Change in volume per atom and maximum gap near the Fermi level of point defects in crystals that contain sulfur

The change in volume per atom and maximum gap near the Fermi level of 10 point defects in crystals that contain sulfur are shown below. They were computed with the unnamed code at the r2SCAN+D3(BJ) level.

```
crystal   crystal structure                                                                defect  change in volume (%)  max. gap near the Fermi level (eV)
NbS3                    P-1                                            Mo-doped, cell of 32 atoms                -1.253                                 0.3
W4Te3S5                  Cm                                             V-doped, cell of 24 atoms                -0.902                                 0.6
Hf3Se5S                P3m1                                            Br-doped, cell of 36 atoms                -0.206                                 0.5
W2Se3S                 P3m1                                            Mo-doped, cell of 24 atoms                 0.071                                 1.0
ZrHfTiS6               P3m1                                            Se-doped, cell of 36 atoms                 0.511                                 0.7
As2S3                  C2/m                                                              12.5% Sn                 0.912                                 0.8
CdS                wurtzite                                            Lu-doped, cell of 36 atoms                 1.640                                 1.8
SnS2              CdI2 type  Br-doped, +1.6% biaxial strain in the (0001) plane, cell of 27 atoms                 2.286                                 1.6
CuCSN                   R3m                                            Sb-doped, cell of 32 atoms                 3.650                                 1.7
Bi2S2O                 Cmme                                             I-doped, cell of 30 atoms                 3.846                                 1.0
```

The maximum gap near the Fermi level of Lu-doped CdS is 1.8 eV. This is the largest value in the table. The maximum gap near the Fermi level of Mo-doped NbS3 is the smallest, at 0.3 eV. Crystals with a larger change in volume per atom mostly have a larger maximum gap near the Fermi level as well. Compare I-doped Bi2S2O and Lu-doped CdS. The change in volume per atom is 3.846 % for I-doped Bi2S2O and 1.640 % for Lu-doped CdS. The maximum gap near the Fermi level is 1.0 eV for I-doped Bi2S2O and 1.8 eV for Lu-doped CdS. So I-doped Bi2S2O has the larger change in volume per atom but the smaller maximum gap near the Fermi level.